8 crystals that contain arsenic with their refractive index at 193 nm, refractive index at 589 nm and extinction coefficient at 589 nm, calculated with LDA in Elk 10.4.9. Before these calculations, all structures were relaxed with r2SCAN.

```
crystal     structure  refractive index at 193 nm  refractive index at 589 nm  extinction coefficient at 589 nm
Ba3AsPS8         P3m1                       2.086                       2.736                              0.10
Ba3As2S8        P-3m1                       2.008                       2.828                              0.18
CaMg2AsN       P4/mmm                       1.468                       3.787                              0.97
GaBSbAs          Pmm2                       1.029                       4.495                              1.03
ZnBeSn2As4      I-42m                       1.039                       3.917                              1.50
GaInSbAs         Pmm2                       0.816                       3.778                              1.56
ZnBePb2As4      I-42m                       0.978                       3.389                              1.96
Al7InAs8        P-3m1                       0.830                       3.513                              3.79
```

Extinction coefficient at 589 nm tends to fall as refractive index at 193 nm rises in this table. ZnBeSn2As4 and GaBSbAs go against this. ZnBeSn2As4 has the higher refractive index at 193 nm (1.039 against 1.029) but a higher extinction coefficient at 589 nm (1.50 against 1.03). Despite close refractive index at 193 nm values of 0.816 and 0.830, GaInSbAs and Al7InAs8 differ clearly in extinction coefficient at 589 nm: 1.56 and 3.79. Refractive index at 193 nm ranges from 0.816 for GaInSbAs to 2.086 for Ba3AsPS8.